For 18 crystals that contain iridium, the transverse speed of sound and volume per atom were calculated with PET-OMat-S, using UPET. The results are gathered in the table below.

| crystal | transverse speed of sound (km/s) | volume per atom (Å³) |
|---|---|---|
| TiNiIr2Si4 (Pm) | 1.5 | 14.1 |
| CrCoIrPb (F-43m) | 1.9 | 15.7 |
| NiPd2IrGe2 (P-4m2) | 1.9 | 14.9 |
| IrRuSiGe (P2_1) | 2.0 | 14.5 |
| Cu2Ir (I4/mmm) | 2.2 | 12.9 |
| MgIr3N (Pm-3m) | 2.3 | 13.8 |
| NiCu3Pt2Ir3 (P31m) | 2.4 | 13.7 |
| IrMoSi (half-Heusler) | 2.5 | 16.7 |
| Al4GaIr5 (P4/mmm) | 2.5 | 13.8 |
| Nb2PtIrW2Mo2 (P1) | 2.6 | 16.3 |
| TiAgIr2 (P4/mmm) | 2.7 | 15.2 |
| Ni3Cu3Ir2 (P2/c) | 2.7 | 12.4 |
| Ni7IrSi4 (P-3m1) | 2.7 | 11.3 |
| Co4NiCu2Ir (P2/m) | 2.8 | 11.7 |
| PtIrWMo (Pmmm) | 2.9 | 15.2 |
| Co2NiIr (R-3m) | 3.0 | 12.1 |
| Al5Rh4Ir (P4/m) | 3.2 | 13.5 |
| TiAl5Ir (P4/mmm) | 3.4 | 16.4 |

The transverse speed of sound ranges from 1.5 km/s for TiNiIr2Si4 to 3.4 km/s for TiAl5Ir. No clear connection between the transverse speed of sound and the volume per atom can be seen among the crystals listed. The 3 crystals that contain aluminium have a mean transverse speed of sound of 3.0 km/s, while the others average 2.4 km/s.